### Crystals of three elements and their effective electron mass and band gap

Using GPAW at the PBEsol+D3 level, we obtain the effective electron mass and band gap for 9 crystals of three elements. The table below summarizes them. Before these calculations, we relax the crystal structures with PBE. We derive the mean atomic mass from the formula alone, not from the calculations.

```
crystal	electron mass (mₑ)	mean atomic mass (u)	band gap (eV)
Al2InN3 (P-3m1)	0.35	35.1	2.283
K8SeS3 (Pm-3m)	0.34	40.7	2.152
K8Se3S (Pm-3m)	0.33	48.5	2.036
LiBeAs (P6_3/mmc)	0.32	30.3	1.682
LiBeBi (P6_3/mmc)	0.28	75.0	1.082
Ga2CdSe4 (I-4)	0.13	81.1	1.253
CaZn3Te4 (Amm2)	0.11	93.3	1.047
AlIn2P3 (I-4m2)	0.09	58.3	1.060
Zn2CdTe3 (P3m1)	0.06	104.3	0.626
```

For the effective electron mass, Al2InN3 marks the upper end of the table at 0.35 mₑ, and Zn2CdTe3 marks the lower end at 0.06 mₑ. Crystals with a larger band gap mostly have a larger effective electron mass as well. Compare Ga2CdSe4 with LiBeBi. The band gap of Ga2CdSe4 is larger (1.253 eV against 1.082 eV), while its effective electron mass is smaller (0.13 mₑ against 0.28 mₑ).